Calculated band gaps for crystals of space group Pm that contain nitrogen

This page collects the calculated band gaps of 6 crystals of space group Pm that contain nitrogen, obtained with PW91 in VASP 6.6.1. Relaxation of the structures was done earlier with PBEsol, not with the method used here. Mean atomic mass is fixed by the formula and is not a result of the calculations.

| crystal | mean atomic mass (u) | band gap (eV) |
|---|---|---|
| YSc4InN6 | 39.0 | 0.5 |
| Sc4AlInN6 | 33.8 | 0.9 |
| Sc4GaInN6 | 37.4 | 1.1 |
| Zr3Si3N8 | 33.6 | 1.9 |
| ZrSi3Ge2N8 | 30.9 | 2.5 |
| Si3Ge3N8 | 29.6 | 3.3 |

Si3Ge3N8 has the largest band gap in the table, 3.3 eV, and YSc4InN6 the smallest band gap, 0.5 eV. Where the mean atomic mass is higher, the band gap is usually smaller. Sc4GaInN6 goes against this: its mean atomic mass is higher than that of Sc4AlInN6 (37.4 u against 33.8 u), yet its band gap is larger (1.1 eV against 0.9 eV). Of the crystals, 3 contain indium. Their mean band gap is 0.8 eV, against 2.6 eV for the others.

Calculations like these leave open whether all the crystals can be made. Some of them exist only on paper.